## The defect formation energy and maximum shift of a host atom of point defects in crystals that contain aluminium

Calculations with SevenNet-0+D3(BJ) in SevenNet 0.13.0 supplied the defect formation energy and maximum shift of a host atom for the 16 point defects in crystals that contain aluminium listed here.

```
crystal       crystal structure                                                      defect  defect formation energy (eV)  max. shift of a host atom (Å)
Al2Ga3BSb5As                 Cm                            B interstitial, cell of 25 atoms                          1.36                          0.803
K2AlF5                   P4/mmm                            K interstitial, cell of 33 atoms                         -1.80                          0.362
Al6P5N                     P31m                            N interstitial, cell of 37 atoms                          0.30                          0.568
AlGa2N3                   I-4m2                                Ga vacancy, cell of 29 atoms                          7.97                          0.090
Al2GaP3                    P3m1         P vacancy (next to 3 Al and 1 Ga), cell of 23 atoms                          3.41                          0.707
Al5InAs6                   P3m1           In-on-Al antisite (site 4 of 5), cell of 48 atoms                          0.54                          0.164
AlGaAsP                     R3m                            P interstitial, cell of 29 atoms                          2.06                          1.057
AlGaO3                      R3c                         Al-on-Ga antisite, cell of 40 atoms                         -2.94                          0.069
Al5GaP6                    C222  Al-on-P antisite (next to 3 Al and 1 Ga), cell of 24 atoms                          2.71                          0.204
Al5As3P2                    R3m                            O interstitial, cell of 41 atoms                         -1.27                          0.427
YAlO3                      Imma                                 Y vacancy, cell of 39 atoms                         12.20                          0.219
AlInAsP                     R3m                           As interstitial, cell of 33 atoms                          1.96                          0.848
Al2SbAs                   P-4m2                         Sb-on-As antisite, cell of 32 atoms                          0.67                          0.168
Al2SbP                      R3m  Sb-on-Al antisite (next to 3 P and 1 Sb), cell of 28 atoms                          1.32                          0.286
Al2GaIn2P5                   Pm                  In vacancy (site 4 of 4), cell of 39 atoms                          2.78                          0.519
AlInP2                    P-4m2                            P interstitial, cell of 33 atoms                          2.10                          1.128
```

The highest defect formation energy in the table belongs to the Y vacancy in YAlO3 (12.20 eV), the lowest to the Al-on-Ga antisite in AlGaO3 (-2.94 eV). No consistent connection between defect formation energy and maximum shift of a host atom can be read from these values. The defect energies apply to neutral defects, with atoms exchanged with the pure elements.